## Computed mean nearest-neighbour distance and surface energy of films that contain nickel

Calculations with r2SCAN, performed in VASP 6.6.1, yield the mean nearest-neighbour distance and surface energy of the 18 films that contain nickel listed below.

| crystal | crystal structure | film | mean nearest-neighbour distance (Å) | surface energy (J/m²) |
|---|---|---|---|---|
| NiAuSn(001) | I4/mmm | 12.5 Å | 2.66 | 0.732 |
| NiIrSiGe(110) | Pmm2 | 9.1 Å | 2.37 | 1.006 |
| CaZrNi2Sb2(11-20) | R3m | 4.3 Å | 2.50 | 1.233 |
| AlNiCu(110) | I4mm | 4.1 Å | 2.40 | 1.644 |
| Al3CoNiCu(010) | Amm2 | 8.2 Å | 2.44 | 1.647 |
| LaNiBN(100) | P4/nmm | 7.4 Å | 1.86 | 1.648 |
| NiSi(010) | Pmmn | 13.1 Å | 2.31 | 1.780 |
| NiP2(001) | C2/c | 9.7 Å | 2.18 | 1.827 |
| Ni2Cu5(100) | C2/m | 4.1 Å | 2.41 | 1.973 |
| Al2CoNi(100) | P2_1 | 9.1 Å | 2.37 | 2.004 |
| Hf2Ni3Si4(110) | Cmce | 4.8 Å | 2.34 | 2.037 |
| NbAlNi2(110) | Heusler | 6.3 Å | 2.49 | 2.129 |
| NiRuSiGe(010) | Pmn2_1 | 16.5 Å | 2.36 | 2.360 |
| HfAlNi(10-10) | P-62m | 5.9 Å | 2.51 | 2.452 |
| Ti2Ni2SiGe(010) | P2_1/m | 5.5 Å | 2.38 | 2.529 |
| NiRu(110) | P4/mmm | 10.9 Å | 2.52 | 2.800 |
| NiMo2(101) | I4/mcm | 9.2 Å | 2.44 | 2.864 |
| NiW(110) | P4/mmm | 5.6 Å | 2.56 | 3.142 |

A relation between the mean nearest-neighbour distance and the surface energy is not apparent from these data. For NiIrSiGe(110) and Ti2Ni2SiGe(010), nearly equal values of mean nearest-neighbour distance (2.37 Å, 2.38 Å) are accompanied by clearly different values of surface energy (1.006 J/m², 2.529 J/m²).